The values in the table are the band gap, mean nearest-neighbour distance and ionisation energy of 8 sheets that contain magnesium, each calculated with PBE in the unnamed code.

| crystal | band gap (eV) | mean nearest-neighbour distance (Å) | ionisation energy (eV) |
|---|---|---|---|
| MgSbSe3 | 1.1 | 2.58 | 6.007 |
| MgCl2 | 6.0 | 2.53 | 8.292 |
| MgMnZn2Cl8 | 2.1 | 2.50 | 6.399 |
| MgZnCl4 | 4.5 | 2.50 | 7.962 |
| MgSbS3 | 1.5 | 2.43 | 6.364 |
| MgAu2SiS4 | 2.0 | 2.24 | 5.411 |
| MgSnP2S6 | 1.9 | 2.20 | 5.812 |
| MgSn2O3 | 2.1 | 2.12 | 4.755 |

Broadly, the crystals with the larger mean nearest-neighbour distances were also those with the higher ionisation energies. One exception was MgSbSe3 compared with MgZnCl4. Its mean nearest-neighbour distance was larger, at 2.58 Å versus 2.50 Å, but its ionisation energy, at 6.007 eV, was lower than the 7.962 eV of MgZnCl4.